Computed density and band gap for crystals that contain lead

Below are 8 crystals that contain lead. The columns give their density and band gap. These values come from PBE calculations in the unnamed code.

| crystal | structure | density (g/cm³) | band gap (eV) |
|---|---|---|---|
| FePb | CsCl type | 11.13 | 0.00 |
| ScPb2 | I4/mmm | 9.37 | 0.00 |
| SnPb2Se3 | P-3m1 | 7.26 | 0.12 |
| Sn2PbS3 | P1 | 5.52 | 0.84 |
| Pb3Te2Se | P-3m1 | 7.89 | 0.70 |
| PbHNO4 | P2_1/m | 4.50 | 3.07 |
| Sn2Pb | P6/mmm | 8.23 | 0.00 |
| ScPb2 | P6/mmm | 9.00 | 0.00 |

The band gap mostly falls as the density grows. A few crystals may break this pattern. Compare Pb3Te2Se with SnPb2Se3. The density is higher for Pb3Te2Se, at 7.89 g/cm³ against 7.26 g/cm³. The band gap of Pb3Te2Se, 0.70 eV, is nevertheless larger than that of SnPb2Se3, 0.12 eV.